Below are effective electron mass and effective hole mass for 8 crystals that contain sulfur. They come from calculations with rSCAN, carried out in GPAW. The structures used here come from earlier relaxations with PBE+D3(BJ).

| crystal | structure | electron mass (mₑ) | hole mass (mₑ) |
|---|---|---|---|
| Hf2TiSe3S3 | P3m1 | 0.845 | 0.2 |
| TiSn2Se3S3 | P3m1 | 0.838 | 0.3 |
| Se5S | C2 | 0.166 | 0.3 |
| GaInSeS | P-6m2 | 0.156 | 0.3 |
| Ga3InSeS3 | P3m1 | 0.186 | 0.4 |
| GaInS2 | P-6m2 | 0.186 | 0.4 |
| ZrHfTiS6 | R3 | 0.620 | 0.6 |
| Mo2TeSe2S | P3m1 | 0.575 | 1.0 |

The effective hole mass is largest for Mo2TeSe2S, with 1.0 mₑ, and smallest for Hf2TiSe3S3, with 0.2 mₑ. Across these crystals, the effective electron mass does not follow the effective hole mass in any obvious way.